Calculated values of density of states near the Fermi level and Fermi velocity follow for 12 crystals of space group I4/mmm. Method: LDA. Program: GPAW. All geometries come from a prior relaxation with PBE. Note on the mass column: it is taken from the formula and was not calculated.

```
crystal,mean atomic mass (u),DOS within 0.2 eV of the Fermi level (states/eV per atom),mean Fermi velocity (×10⁵ m/s)
Pt3W,192.27,0.72,4.1
PdBi2,174.79,0.44,8.2
Hf2Cd,156.46,0.71,3.3
LuAg2,130.24,0.36,6.6
In,114.82,0.46,14.1
WGe2,109.70,0.31,4.6
ScAg2,86.90,0.42,5.0
Ni2Mo,71.11,0.79,1.8
CoNi2Pd,70.68,1.35,2.5
Ti2Pd,67.38,0.67,4.0
BaSi2,64.50,0.40,8.3
VNi2,56.11,0.80,2.3
```

Sorting by density of states near the Fermi level roughly reverses the order by Fermi velocity. A higher density of states near the Fermi level mostly means a lower Fermi velocity. An exception: In has a higher density of states near the Fermi level than WGe2 (0.46 states/eV per atom, 0.31 states/eV per atom), but a higher Fermi velocity (14.1 ×10⁵ m/s, 4.6 ×10⁵ m/s). For crystals that contain nickel (3 of them), the average Fermi velocity is 2.2 ×10⁵ m/s. For the others it is 6.5 ×10⁵ m/s. The Fermi velocity of In is the highest in the set (14.1 ×10⁵ m/s). The Fermi velocity of Ni2Mo is the lowest (1.8 ×10⁵ m/s).